The following 10 crystals that contain tin were calculated with rev-vdW-DF2. The program was VASP 6.6.1. The table shows their density of states near the Fermi level, mean nearest-neighbour distance and density.

<table>
<tr><th>crystal</th><th>structure</th><th>DOS within 0.2 eV of the Fermi level (states/eV per atom)</th><th>mean nearest-neighbour distance (Å)</th><th>density (g/cm³)</th></tr>
<tr><td>Cd4SnSeS4</td><td>R3m</td><td>0.1</td><td>2.76</td><td>5.9</td></tr>
<tr><td>GeSnSb2S5</td><td>R3m</td><td>0.1</td><td>2.67</td><td>4.6</td></tr>
<tr><td>CaZnSn2Se4</td><td>P4mm</td><td>0.2</td><td>2.75</td><td>5.3</td></tr>
<tr><td>TaSn2Se4S2</td><td>P3m1</td><td>0.3</td><td>2.63</td><td>6.2</td></tr>
<tr><td>Al2CuSnS5</td><td>P3m1</td><td>0.3</td><td>2.45</td><td>4.0</td></tr>
<tr><td>InCuSn</td><td>I4mm</td><td>0.5</td><td>2.86</td><td>7.8</td></tr>
<tr><td>TiSn2Se6</td><td>R-3</td><td>0.5</td><td>2.63</td><td>5.7</td></tr>
<tr><td>Mo3Ge2Sn2C3</td><td>P3m1</td><td>0.5</td><td>2.24</td><td>6.7</td></tr>
<tr><td>Cu2SnPbSe5</td><td>P3m1</td><td>0.7</td><td>2.65</td><td>7.0</td></tr>
<tr><td>TaSiSnC</td><td>P3m1</td><td>0.8</td><td>2.21</td><td>8.4</td></tr>
</table>

Among these crystals, the density of TaSiSnC is highest, namely 8.4 g/cm³. That of Al2CuSnS5 is lowest, namely 4.0 g/cm³. On the whole, the density of states near the Fermi level is higher where the density is higher. This is a tendency, not a law. Cd4SnSeS4 is an exception. Its density is higher than that of Al2CuSnS5 (5.9 g/cm³ against 4.0 g/cm³). Yet its density of states near the Fermi level, 0.1 states/eV per atom, is lower than that of Al2CuSnS5, 0.3 states/eV per atom. The same holds for TaSn2Se4S2 and TiSn2Se6. The density of TaSn2Se4S2 is 6.2 g/cm³, and that of TiSn2Se6 is 5.7 g/cm³. Thus TaSn2Se4S2 has the higher density. Its density of states near the Fermi level of 0.3 states/eV per atom is nevertheless lower than the 0.5 states/eV per atom of TiSn2Se6. On average, the density is 5.2 g/cm³ for the 4 crystals that contain sulfur, and 6.8 g/cm³ for the rest.